# Crystals that contain zirconium compared by band gaps

Here we compare band gaps for 7 crystals that contain zirconium. The values come from calculations with LDA, run in Quantum ESPRESSO 7.5. Before these calculations, the crystal structures had been relaxed with another method, r2SCAN. One column is different. The mean atomic mass comes from the formula, not from the calculations.

<table>
<tr><th>crystal</th><th>structure</th><th>mean atomic mass (u)</th><th>band gap (eV)</th></tr>
<tr><td>ZrTiO4</td><td>R-3m</td><td>33.8</td><td>1.7</td></tr>
<tr><td>CaLi2ZrAs4</td><td>P4mm</td><td>55.6</td><td>0.0</td></tr>
<tr><td>Zr3SnO8</td><td>I-42m</td><td>43.4</td><td>3.7</td></tr>
<tr><td>ZrMo2</td><td>cubic Laves</td><td>94.4</td><td>0.0</td></tr>
<tr><td>Ba4Zr3TiO12</td><td>P4/mmm</td><td>53.1</td><td>1.8</td></tr>
<tr><td>Sr2ZrSnO6</td><td>P4/mcc</td><td>48.1</td><td>3.3</td></tr>
<tr><td>ZrHf3N4</td><td>Imm2</td><td>85.3</td><td>0.0</td></tr>
</table>

- Of the crystals listed, 4 contain oxygen. On average their band gap is 2.6 eV, against 0.0 eV for the rest.
- Look at mean atomic mass and band gap side by side. A higher mean atomic mass usually comes with a smaller band gap.
- One exception is Sr2ZrSnO6 compared with ZrTiO4. The mean atomic mass of Sr2ZrSnO6 is higher (48.1 u against 33.8 u). Its band gap, 3.3 eV, is still larger than the 1.7 eV of ZrTiO4.

Usually, LDA gives band gaps that are smaller than the measured ones.